# Computed electron affinity, ionisation energy and minimum direct gap for films that contain tellurium

This section records the electron affinity, ionisation energy and minimum direct gap calculated for 13 films that contain tellurium. All values came from r2SCAN+D3(BJ) calculations carried out in VASP. Before these calculations, the structures had been relaxed using PBEsol.

\begin{tabular}{lrrrrr}
\hline
crystal & crystal structure & film & electron affinity (eV) & ionisation energy (eV) & minimum direct gap (eV) \\
\hline
Be2Cd3TeS4(100) & I-4m2 & 5.8 Å & 4.03 & 4.217 & 0.45 \\
Hg2TeSe(110) & Pmc2\_1 & 7.7 Å & 4.38 & 5.248 & 0.87 \\
Sb4Te3Se3(010) & C2/m & 8.3 Å & 4.11 & 4.942 & 0.92 \\
Mg3Te2S(11-20) & P-3m1 & 10.0 Å & 3.83 & 4.851 & 1.02 \\
BiAsTeO2(101) & – & 8 Å, As at the surface & 4.59 & 5.538 & 1.05 \\
BiSbTeO2(101) & – & 8 Å, Sb at the surface & 3.75 & 4.987 & 1.43 \\
Bi2TeO2(101) & – & 8 Å, Bi at the surface & 3.02 & 4.269 & 1.52 \\
CdHgTeS(11-20) & P3m1 & 6.6 Å & 4.10 & 5.762 & 1.66 \\
LaBiTeO2(101) & – & 8 Å, La at the surface & 0.84 & 2.400 & 1.68 \\
Zn5TeSe2S2(100) & Imm2 & 6.0 Å & 3.58 & 5.376 & 1.91 \\
Zn2TeS(11-20) & P3m1 & 6.1 Å & 3.36 & 5.849 & 2.68 \\
ZnTe(11-20) & wurtzite & 8.5 Å & 2.97 & 5.591 & 2.69 \\
Na2Li2TeSe(11-20) & R3m & 11.8 Å & 1.95 & 4.795 & 2.84 \\
\hline
\end{tabular}

The table showed a tendency for the electron affinity to be smaller in crystals where the minimum direct gap was larger. Compared with Be2Cd3TeS4(100), BiAsTeO2(101) had a larger minimum direct gap, 1.05 eV against 0.45 eV, and yet a larger electron affinity, 4.59 eV against 4.03 eV, contrary to the tendency.

A further exception was CdHgTeS(11-20): its minimum direct gap of 1.66 eV was larger than that of Mg3Te2S(11-20) (1.02 eV), yet its electron affinity (4.10 eV) was larger than the 3.83 eV found for Mg3Te2S(11-20). A mean minimum direct gap of 2.43 eV was found for the 3 crystals that contain zinc, against 1.34 eV for the rest. Although their minimum direct gap was almost identical, 1.66 eV for CdHgTeS(11-20) and 1.68 eV for LaBiTeO2(101), the two differed clearly in electron affinity, with 4.10 eV against 0.84 eV.